# Crystals of the CsCl type: Drude plasma energy, density of states near the Fermi level, elastic constant C12 and product of resistivity and mean free path

Here we collect 8 crystals of the CsCl type and list their Drude plasma energy, density of states near the Fermi level, elastic constant C12 and product of resistivity and mean free path. All values were calculated with AM05, using VASP.

<table>
<tr><th>crystal</th><th>Drude plasma energy (eV)</th><th>DOS within 0.2 eV of the Fermi level (states/eV per atom)</th><th>C12 (GPa)</th><th>resistivity × mean free path (×10⁻¹⁶ Ω m²)</th></tr>
<tr><td>HfOs</td><td>4.546</td><td>0.2</td><td>146</td><td>22.21</td></tr>
<tr><td>TiOs</td><td>4.650</td><td>0.2</td><td>159</td><td>18.19</td></tr>
<tr><td>ZrOs</td><td>5.185</td><td>0.2</td><td>146</td><td>16.84</td></tr>
<tr><td>OsSi</td><td>6.084</td><td>0.1</td><td>168</td><td>16.08</td></tr>
<tr><td>ZrRu</td><td>4.974</td><td>0.3</td><td>118</td><td>15.66</td></tr>
<tr><td>TiRu</td><td>5.005</td><td>0.3</td><td>124</td><td>14.38</td></tr>
<tr><td>AlNi</td><td>7.279</td><td>0.4</td><td>146</td><td>7.18</td></tr>
<tr><td>ScRu</td><td>7.543</td><td>0.9</td><td>106</td><td>6.21</td></tr>
</table>

A higher density of states near the Fermi level usually goes with a lower elastic constant C12 in this table. This is a tendency, and it has exceptions. The tendency does not hold everywhere. Take AlNi and ZrRu: AlNi has the higher density of states near the Fermi level, 0.4 states/eV per atom against 0.3 states/eV per atom, but its elastic constant C12 of 146 GPa is higher than the 118 GPa of ZrRu. It helps to group the crystals. Those that contain ruthenium, 3 in all, have a mean elastic constant C12 of 116 GPa, while the others come to 153 GPa.